# Results for crystals that contain boron: volume per atom and maximum atomic spin moment

We calculated the volume per atom and maximum atomic spin moment of 13 crystals that contain boron with PBE as implemented in VASP 6.6.1, and the values are collected in the table.

```
crystal      structure  volume per atom (Å³)  max. spin moment of an atom (μB)
Sc2VIr5B2       P4/mbm                  13.6                               0.5
VSiB3           P2_1/c                   9.3                               0.0
CaNi2B2           Fddd                  12.6                               0.0
FeRh6B3             Cm                  11.6                               2.7
V5Hg3B        P6_3/mcm                  15.5                               1.3
Fe4RuB2P        I4/mcm                  10.0                               1.8
V3Pd20B6         Fm-3m                  13.3                               1.9
La2AlFe2B2        C2/c                  16.0                               0.0
Hf3Cr3B          Fd-3m                  15.7                               0.9
Sc2CrFeB4         Pmmn                  11.4                               0.0
Al3Co20B6        Fm-3m                   9.8                               1.2
AlFe2Ru4B2      P4/mmm                  11.6                               2.8
Co9Ni12W2B6      Fm-3m                   9.8                               1.8
```

The maximum atomic spin moment and the volume per atom did not show any consistent trend with respect to each other in this set.